Calculated density, volume per atom and formation energy of crystals of space group R-3m

Using MACE-MPA-0 as implemented in MACE, we computed the density, volume per atom and formation energy of 10 crystals of space group R-3m. The table below summarizes these values. The column for mean atomic mass is derived from each formula and does not depend on the calculations.

```
crystal   density (g/cm³)  volume per atom (Å³)  mean atomic mass (u)  formation energy (eV/atom)
B4C                   2.5                   7.4                 11.05                     -0.0582
Ti4NbN5               6.0                   9.8                 35.44                     -1.6285
Zr2Nb3N5              7.7                  11.5                 53.12                     -1.2753
Hf4C3N               12.9                  12.3                 95.50                     -1.2697
Zr4WC5                8.0                  12.6                 60.88                     -0.6895
MgPd4O8               5.7                  13.0                 44.46                     -0.7945
CoIr                 16.1                  13.0                125.58                      0.0498
KAsO2                 4.1                  14.7                 36.50                     -1.1714
Lu2BiAs              10.0                  26.3                158.46                     -1.0884
K4ZnP2                2.0                  34.2                 40.53                     -0.4127
```

There is a broad tendency for the density to be higher in crystals whose mean atomic mass is higher. Compare K4ZnP2 with Ti4NbN5. The mean atomic mass is higher for K4ZnP2 (40.53 u against 35.44 u), but the density of K4ZnP2 is lower (2.0 g/cm³ against 6.0 g/cm³).

That K4ZnP2 is less dense than Ti4NbN5 despite its heavier atoms is explained by the room they occupy, 34.2 Å³ per atom against 9.8 Å³. The values of the density span from 2.0 g/cm³, found for K4ZnP2, to 16.1 g/cm³, found for CoIr.